For 17 crystals of three elements, we collect here the volume per atom, density and formation energy as obtained from SevenNet-l3i5+D3(BJ) calculations carried out in SevenNet.

```
crystal          structure  volume per atom (Å³)  density (g/cm³)  formation energy (eV/atom)
Na2PbO2         P2_12_12_1                 16.47            5.749                      -1.342
SiGeO4              Pmn2_1                  8.69            5.247                      -2.201
ZrTi3O8                 P1                 10.46            4.799                      -3.117
SrCd2P2              P-3m1                 23.31            5.334                      -0.609
Ga5AsP4                R3m                 20.60            4.413                      -0.382
Sc2InN3               P3m1                 14.79            4.616                      -1.147
ScBiO3    cubic perovskite                 13.24            7.575                      -2.133
MgCdTe2              I-42d                 33.81            4.812                      -0.586
Ga2TeSe              P-6m2                 27.80            5.167                      -0.413
Zn2CdO3               Imm2                 13.49            5.974                      -1.289
TaRhO4              I4_1md                 11.42            8.429                      -1.936
RbClO3                 R3m                 17.83            3.147                      -0.838
Ga3InO6                 Cm                 11.66            5.980                      -1.837
ZrTiO4                Pmma                 13.08            4.297                      -3.180
Zn7Se2S5             I-4m2                 20.41            4.509                      -0.813
YH3O3               P6_3/m                  8.64            3.840                      -1.995
Ga2InN3             P6_3mc                 12.88            6.366                      -0.351
```

Among these crystals, MgCdTe2 has the largest volume per atom, at 33.81 Å³, while YH3O3 has the smallest, at 8.64 Å³. A higher formation energy generally goes along with a larger volume per atom in this set.

Among the departures from this tendency is Ga2InN3. Its formation energy of -0.351 eV/atom exceeds the -0.838 eV/atom of RbClO3, whereas its volume per atom (12.88 Å³) is smaller than the 17.83 Å³ found for RbClO3. Likewise, YH3O3 has a higher formation energy than ZrTiO4 (-1.995 eV/atom and -3.180 eV/atom, respectively), but the volume per atom of YH3O3 is smaller: 8.64 Å³, compared with 13.08 Å³ for ZrTiO4. The mean volume per atom is 12.50 Å³ among the 10 crystals that contain oxygen and 21.94 Å³ among the remaining ones.